Surface energy, ionisation energy and band gap of films with (11-20) faces that contain tellurium: calculated values

Each row of the table is one of 19 films with (11-20) faces that contain tellurium. The columns give surface energy, ionisation energy and band gap, calculated with PBEsol and the unnamed program.

| crystal | crystal structure | film | surface energy (J/m²) | ionisation energy (eV) | band gap (eV) |
|---|---|---|---|---|---|
| GeSnTe2(11-20) | R3m | 8.6 Å | 0.31 | 4.524 | 0.453 |
| Pb3TeSeS(11-20) | P3m1 | 10.9 Å | 0.44 | 4.598 | 0.590 |
| Mn3Cd2Te5(11-20) | R3m | 4.5 Å | 0.30 | 4.604 | 0.366 |
| Ge3TeSeS(11-20) | P3m1 | 5.9 Å | 0.42 | 4.810 | 0.539 |
| ScZn2Te3H(11-20) | P-6m2 | 9.7 Å | 0.33 | 4.830 | 0.499 |
| Cd4TeS3(11-20) | R-3m | 7.8 Å | 0.52 | 5.023 | 0.211 |
| ZnInAsTe(11-20) | R3m | 6.4 Å | 0.48 | 5.042 | 0.674 |
| Hg2TeSe(11-20) | P3m1 | 6.7 Å | 0.14 | 5.321 | 1.044 |
| MgHgTe2(11-20) | R3m | 9.2 Å | 0.26 | 5.378 | 1.310 |
| CdTe(11-20) | wurtzite | 9.2 Å | 0.23 | 5.420 | 1.664 |
| MgZn2Cd2Te5(11-20) | R3m | 4.5 Å | 0.25 | 5.495 | 2.285 |
| Zn4CdTeSe4(11-20) | R3m | 8.2 Å | 0.27 | 5.496 | 1.616 |
| Zn5Te2Se2S(11-20) | R3m | 6.1 Å | 0.35 | 5.496 | 1.760 |
| MgCdTe2(11-20) | P3m1 | 9.1 Å | 0.28 | 5.671 | 2.066 |
| Mg4TeSe3(11-20) | R3m | 10.8 Å | 0.43 | 5.700 | 2.165 |
| Zn4TeSe2S(11-20) | P3m1 | 6.0 Å | 0.33 | 5.734 | 2.215 |
| Zn2BeTeSe2(11-20) | P3m1 | 4.0 Å | 0.36 | 5.772 | 2.685 |
| Mg2Zn3TeSe4(11-20) | R3m | 8.2 Å | 0.34 | 5.789 | 2.064 |
| GaBiTeO6(11-20) | P312 | 5.2 Å | 1.04 | 7.278 | 2.143 |

The highest surface energy in the table belongs to GaBiTeO6(11-20), at 1.04 J/m². The lowest belongs to Hg2TeSe(11-20), at 0.14 J/m². Does the band gap follow the surface energy? For these crystals, no clear pattern emerges.